The table lists the ionisation energy, electron affinity and band gap of 9 single layers, calculated with MS2 in VASP 6.6.1. Before these calculations, all structures had been relaxed with PBE+D3(BJ).

| crystal | ionisation energy (eV) | electron affinity (eV) | band gap (eV) |
|---|---|---|---|
| ZnPbSe2 | 6.14 | 4.5 | 1.65 |
| PtSnS4 | 6.35 | 4.8 | 1.58 |
| SnSe2 | 6.17 | 5.1 | 1.04 |
| GeSn2Se6 | 6.02 | 5.3 | 0.72 |
| MoSe2 | 5.44 | 3.9 | 1.59 |
| WS2 | 5.81 | 3.8 | 1.98 |
| BiSbTe2Se | 5.16 | 4.4 | 0.79 |
| MoS2 | 6.06 | 4.3 | 1.80 |
| CdPbI4 | 6.28 | 3.7 | 2.55 |

Of all entries, CdPbI4 has the largest band gap, 2.55 eV, and GeSn2Se6 the smallest, 0.72 eV. As a tendency, electron affinity and band gap move in opposite directions across these crystals. PtSnS4 has a larger electron affinity than BiSbTe2Se (4.8 eV against 4.4 eV), yet its band gap is larger: 1.58 eV against 0.79 eV. The 5 crystals that contain selenium have a mean band gap of 1.16 eV, the others a mean of 1.98 eV.